We used VASP with HSEsol to calculate the band gaps of 16 crystals that contain aluminium, and the table summarizes what came out. The geometries used here come from earlier relaxations with PBE. The mean atomic mass needs no calculation, as it follows from the formula alone.

```
crystal             band gap (eV)  mean atomic mass (u)
Al2GaSb3 (P-3m1)            0.000                    81
AlPb2BiO6 (Fm-3m)           1.036                    75
Al2InSb2N (I-4m2)           0.000                    71
AlSb4P5 (R3m)               0.579                    67
AlInAsP (Pmm2)              1.184                    62
ScAlBi2O6 (P4/mmm)          1.707                    59
Al5Ga3B2As10 (R3m)          0.704                    56
Al5In3As2P6 (C2)            2.170                    51
LaTiAlSnO6 (F-43m)          3.104                    43
LaAlO3 (P6_3/mmc)           4.811                    43
LaAlO3 (P3m1)               3.416                    43
Al7InAs2P6 (C2)             2.179                    40
YAlGa2N4 (Pm)               2.836                    39
ScTaAl2O7 (Cmmm)            3.543                    36
LaScAl2O6 (P3m1)            4.281                    33
ScAl2N3 (Cm)                4.748                    23
```

The 3 crystals that contain antimony have a mean band gap of 0.193 eV, compared with 2.748 eV for the others. There is a general tendency for the band gap to be smaller where the mean atomic mass is higher. LaAlO3 (P6_3/mmc) and YAlGa2N4 go against this tendency: with a mean atomic mass of 43 u, LaAlO3 (P6_3/mmc) exceeds YAlGa2N4 (39 u) in this respect, yet its band gap, 4.811 eV, is larger than that of YAlGa2N4, 2.836 eV. Calculations of this kind leave open whether every crystal here can be made, and some of them exist only on paper.